### Computed defect formation energy, outward shift of the neighbours and maximum shift of a host atom for a set of point defects in crystals that contain indium

For 16 point defects in crystals that contain indium, the defect formation energy, outward shift of the neighbours and maximum shift of a host atom were calculated with SevenNet-l3i5 using SevenNet 0.13.0. The results are given in the table below.

| crystal | crystal structure | defect | defect formation energy (eV) | mean outward shift of neighbours (Å) | max. shift of a host atom (Å) |
|---|---|---|---|---|---|
| AlInO3 | R3m | Al vacancy, cell of 34 atoms | 10.888 | 0.252 | 0.35 |
| Ga3InO6 | R3 | Ga vacancy (site 2 of 3), cell of 39 atoms | 8.444 | 0.171 | 0.20 |
| Sc3InN4 | C2/m | Sc vacancy (site 1 of 4), cell of 31 atoms | 6.937 | 0.159 | 0.19 |
| Al2InN3 | P3m1 | In vacancy (site 1 of 2), cell of 35 atoms | 5.489 | 0.007 | 0.07 |
| InGaZnO4 | R3m | O vacancy (next to 1 Ga and 3 Zn), cell of 27 atoms | 4.384 | -0.114 | 0.26 |
| Al2InP3 | Pmm2 | Al vacancy (site 3 of 3), cell of 23 atoms | 4.141 | -0.232 | 0.35 |
| Al2Ga3InP6 | Pm | Al vacancy (site 1 of 2), cell of 23 atoms | 3.454 | 0.350 | 0.89 |
| AlInCuO4 | R3m | O vacancy (next to 1 Cu and 3 In), cell of 27 atoms | 3.184 | 0.001 | 0.14 |
| Sc6InN7 | C2/m | N vacancy (site 2 of 4), cell of 27 atoms | 2.341 | 0.039 | 0.12 |
| Al3InAs3P | Amm2 | P-on-Al antisite (next to 4 As), cell of 32 atoms | 1.874 | 0.029 | 0.06 |
| In6SbP5 | Cm | P-on-In antisite (site 5 of 6), cell of 36 atoms | 1.748 | -0.197 | 0.26 |
| AlIn6As7 | I-4m2 | As-on-In antisite (site 2 of 3), cell of 28 atoms | 1.199 | -0.110 | 0.11 |
| InPt5As | P4/mmm | In-on-As antisite, cell of 28 atoms | 0.875 | 0.061 | 0.06 |
| Sr11Al4In3 | Fm-3m | In-on-Sr antisite (6-fold site), cell of 36 atoms | 0.526 | -0.067 | 0.31 |
| AlGa2In3P6 | P3m1 | Al-on-In antisite (site 3 of 3), cell of 36 atoms | -0.959 | -0.147 | 0.16 |
| AlIn3O6 | R3 | Al-on-In antisite (site 1 of 3), cell of 40 atoms | -2.702 | -0.175 | 0.23 |

For the 3 crystals that contain arsenic, the maximum shift of a host atom averaged 0.08 Å. The other crystals averaged 0.27 Å. Within this table, the maximum shift of a host atom could not be predicted from the defect formation energy.